For each of 13 films with (100) faces, the following table gives the surface energy and mean nearest-neighbour distance as calculated with PET-MAD-S 1.6 in UPET.

| crystal | crystal structure | film | surface energy (J/m²) | mean nearest-neighbour distance (Å) |
|---|---|---|---|---|
| Ti4MoN5(100) | C2/m | 8.6 Å | 2.86 | 2.0034 |
| Sr2LaTaAs4(100) | C2/m | 21.4 Å | 1.29 | 2.7953 |
| HfSi(100) | Pnma | 13.7 Å | 2.75 | 2.5443 |
| Al5Ag(100) | C2/m | 14.1 Å | 1.03 | 2.8136 |
| Ag2S(100) | Cmcm | 7.0 Å | 0.44 | 2.4400 |
| SrCdSbF(100) | P4/nmm | 8.9 Å | 0.59 | 2.6076 |
| ZrAl3(100) | I4/mmm | 6.0 Å | 1.75 | 2.8159 |
| InPd2As(100) | Pmn2_1 | 7.1 Å | 1.08 | 2.5319 |
| TiWO5(100) | Pmn2_1 | 7.6 Å | 0.52 | 1.7741 |
| MgHg2SeS2(100) | I-4m2 | 6.3 Å | 0.39 | 2.4950 |
| HfTiO4(100) | C2/m | 10.1 Å | 1.15 | 1.9396 |
| Sr2MgB2O6(100) | C2/m | 11.8 Å | 1.07 | 1.6563 |
| CrP2(100) | C2/m | 14.1 Å | 1.54 | 2.2983 |

No clear relation between the surface energy and the mean nearest-neighbour distance is apparent in this table. Among these crystals, Ti4MoN5(100) has the highest surface energy, 2.86 J/m², and MgHg2SeS2(100) the lowest surface energy, 0.39 J/m².